# Calculated elastic constant C12, Fermi velocity and elastic constant C44 for a set of elemental crystals

Below are 7 elemental crystals with their elastic constant C12, Fermi velocity and elastic constant C44. The values were calculated with WC, using Quantum ESPRESSO.

```
crystal   C12 (GPa)  mean Fermi velocity (×10⁵ m/s)  C44 (GPa)
V (bcc)         151                           4.090         19
La (fcc)         20                           4.552         23
Y (fcc)          32                           3.714         34
Au (fcc)        166                          13.368         35
Pd (fcc)        184                           2.942         83
Ni (fcc)        183                           2.961        147
W (bcc)         211                           8.052        148
```

W has the highest elastic constant C44 in the table (148 GPa). The lowest elastic constant C44 belongs to V (19 GPa). On the whole, the elastic constant C44 is higher where the elastic constant C12 is higher. An exception is V: its elastic constant C12 is higher than that of La (151 GPa against 20 GPa), yet its elastic constant C44 is lower (19 GPa against 23 GPa). The elastic constant C12 of Pd is 184 GPa, that of Ni 183 GPa, almost equal. Their elastic constants C44 differ clearly, 83 GPa against 147 GPa.